The table below gives mean nearest-neighbour distance and band gap for 12 crystals of space group Cm, calculated with r2SCAN using the unnamed code. Unlike the other columns, the mean atomic mass does not come from the calculations but from the formula of each crystal.

```
crystal        mean atomic mass (u)  mean nearest-neighbour distance (Å)  band gap (eV)
ZnCd2Hg3Te3S3                 114.2                                 2.54            0.0
Ga2In2Sb3As                   101.2                                 2.61            0.0
TaW2CN2                        98.1                                 2.18            0.0
In6SbAs3P2                     91.4                                 2.61            0.2
HfMo2N3                        68.7                                 2.18            0.0
AlIn3N4                        53.4                                 2.02            0.7
TaNbO5                         50.6                                 1.87            2.7
Ga6P5N                         48.9                                 2.12            0.4
Ti2WMoO8                       42.0                                 1.87            0.5
AlGa3P2N2                      40.8                                 2.04            0.7
AlGa3PN3                       38.6                                 2.01            0.4
Sc3Al2InN6                     32.3                                 2.14            1.6
```

Across the table, a larger band gap tends to go with a smaller mean nearest-neighbour distance. Compare Sc3Al2InN6 with AlGa3PN3. Although Sc3Al2InN6 has the larger band gap (1.6 eV, against 0.4 eV), its mean nearest-neighbour distance of 2.14 Å is larger than the 2.01 Å of AlGa3PN3.